## Calculated elastic constant C44 and elastic constant C13 of crystals of three elements

Below are 8 crystals of three elements with their elastic constant C44 and elastic constant C13, calculated with PET-MAD-S 1.6+D3(BJ) using UPET.

```
crystal   structure  C44 (GPa)  C13 (GPa)
YGa2N3        P-3m1       97.8         98
Hf3Si3N8         R3       78.7         89
ZnGeS3          R3c        2.3         50
In3As2P       I-4m2       35.5         50
GaAlAs2        P3m1       32.4         31
NaHgSb     P6_3/mmc        7.9          9
WSeS          P-3m1        8.1          7
Mg3ZnI8       P-3m1        6.3          5
```

On the whole, the elastic constant C44 and the elastic constant C13 rise together, though not in every case. WSeS and ZnGeS3 are an exception. WSeS has a higher elastic constant C44 than ZnGeS3 (8.1 GPa and 2.3 GPa), but a lower elastic constant C13 (7 GPa and 50 GPa). The range of elastic constant C13 runs from 5 GPa for Mg3ZnI8 up to 98 GPa for YGa2N3.